The table below lists the mean nearest-neighbour distance and electron mean free path at 300 K of 13 crystals that contain niobium, calculated with PBEsol in the unnamed code. Unlike the other columns, the mean atomic mass is taken from the formula rather than from the calculations.

```
crystal   structure  mean nearest-neighbour distance (Å)  electron mean free path at 300 K (nm)  mean atomic mass (u)
Nb2W3          R-3m                               2.7435                                   19.7                 147.5
ZrNb2VN4       P3m1                               2.1532                                    9.5                  48.0
Nb2AlC          R3m                               2.3380                                    8.8                  56.2
NbW2CN2          Cm                               2.1673                                    8.2                  83.4
Nb2GaC          R3m                               2.3275                                    8.1                  66.9
Nb2C           Pnnm                               2.1597                                    7.8                  65.9
NbAlC2         P3m1                               2.0559                                    7.1                  36.0
TiNbC2       P4/nmm                               2.1412                                    6.2                  41.2
HfNbN2        P-6m2                               2.2111                                    6.1                  74.9
TiNbAl2      I4/mmm                               2.7923                                    5.3                  48.7
Zr3NbN4       P-6m2                               2.2356                                    5.1                  52.8
Nb3W5           R32                               2.6201                                    3.0                 149.7
Nb3CN           R3m                               2.1686                                    2.6                  60.9
```

Of all entries, Nb2W3 has the longest electron mean free path at 300 K, at 19.7 nm, while Nb3CN has the shortest electron mean free path at 300 K, at 2.6 nm. No consistent tendency linking mean nearest-neighbour distance to electron mean free path at 300 K can be made out from these data. ZrNb2VN4 and Nb3CN have almost the same mean nearest-neighbour distance (2.1532 Å and 2.1686 Å), but clearly differ in electron mean free path at 300 K (9.5 nm and 2.6 nm).